# Crystals that contain titanium, calculated minimum direct gaps

For 19 crystals that contain titanium, the minimum direct gaps were calculated with r2SCAN+rVV10. The calculations were run in VASP, and the results are collected in the table. All structures had been relaxed beforehand, with PBE. Mean atomic masses are taken from the formulas and are not results of the calculations.

| crystal | minimum direct gap (eV) | mean atomic mass (u) |
|---|---|---|
| Ba2TiSi2O8 (P4bm) | 4.350 | 39.0 |
| ZrHf2TiO8 (P-42m) | 3.838 | 52.0 |
| La2MgTiO6 (R-3) | 3.672 | 44.6 |
| Sr2HfTiO6 (Amm2) | 3.593 | 49.8 |
| MgTi2O5 (Pmmn) | 3.590 | 25.0 |
| MgTi2O5 (Cmc2_1) | 3.249 | 25.0 |
| HfTiPb2O6 (P4mm) | 3.248 | 73.7 |
| SrHfTiSnO6 (F-43m) | 2.925 | 52.9 |
| ZrTiPb2O6 (Pmm2) | 2.772 | 64.9 |
| TiSO5 (Pnma) | 2.531 | 22.8 |
| BaSc2TiO6 (R32) | 2.457 | 37.1 |
| SrCaTi2O6 (P4/mmm) | 2.456 | 31.9 |
| Ba2ZrTiO6 (P4/mmm) | 2.323 | 51.0 |
| Ba2SrTi3O9 (P-3m1) | 2.316 | 43.3 |
| KLaTi2O6 (I-42m) | 2.271 | 37.0 |
| TiO2 (rutile) | 2.142 | 26.6 |
| CdTiO3 (cubic perovskite) | 1.164 | 41.7 |
| TiWO5 (I4mm) | 0.981 | 44.5 |
| Ti5SiN8 (R-3m) | 0.970 | 27.1 |

Of all crystals in the table, Ti5SiN8 has the smallest minimum direct gap (0.970 eV) and Ba2TiSi2O8 the largest (4.350 eV). The minimum direct gap cannot be told from the mean atomic mass here, since no clear relation between the two is found. A nearly equal mean atomic mass (52.0 u and 51.0 u) does not imply a similar minimum direct gap, as is seen for ZrHf2TiO8 and Ba2ZrTiO6, with 3.838 eV and 2.323 eV.